Computed band gap, electron affinity, ionisation energy and surface energy for a set of films with (010) faces

The band gap, electron affinity, ionisation energy and surface energy shown for these 9 films with (010) faces are calculated values, obtained with PBEsol in VASP 6.6.1.

\begin{tabular}{lrrrrrr}
\hline
crystal & crystal structure & film & band gap (eV) & electron affinity (eV) & ionisation energy (eV) & surface energy (J/m²) \\
\hline
TaInO4(010) & P2/c & 5.8 Å & 2.845 & 4.34 & 7.18 & 0.9 \\
MgCd2S3(010) & Imm2 & 12.2 Å & 2.012 & 4.30 & 6.32 & 0.4 \\
AlGa4As4P(010) & Cm & 6.0 Å & 0.180 & 4.98 & 5.16 & 0.8 \\
Al2CdSnSb4(010) & Cm & 4.5 Å & 0.910 & 4.07 & 4.98 & 0.4 \\
Li2TiO3(010) & Immm & 3.9 Å & 3.341 & 2.71 & 6.05 & 0.6 \\
AlIn3As2P2(010) & Cm & 10.4 Å & 0.873 & 4.27 & 5.14 & 0.6 \\
YIn2Cu3O6(010) & C2/m & 10.1 Å & 0.866 & 3.85 & 4.72 & 0.9 \\
AlGaIn3P5(010) & Cm & 4.0 Å & 1.835 & 3.72 & 5.55 & 0.6 \\
Mg2ZnHg2Te5(010) & Cm & 9.0 Å & 1.425 & 3.92 & 5.35 & 0.3 \\
\hline
\end{tabular}

YIn2Cu3O6(010) has the lowest ionisation energy in the set, 4.72 eV, while that of TaInO4(010) is the highest, at 7.18 eV. Crystals with a higher ionisation energy tend to have a larger band gap as well. The rule does not hold for every pair. AlGa4As4P(010) has a higher ionisation energy than Al2CdSnSb4(010) (5.16 eV against 4.98 eV), yet a smaller band gap (0.180 eV against 0.910 eV). Among the 4 crystals that contain aluminium, the mean ionisation energy is 5.21 eV, compared with 5.92 eV among the others.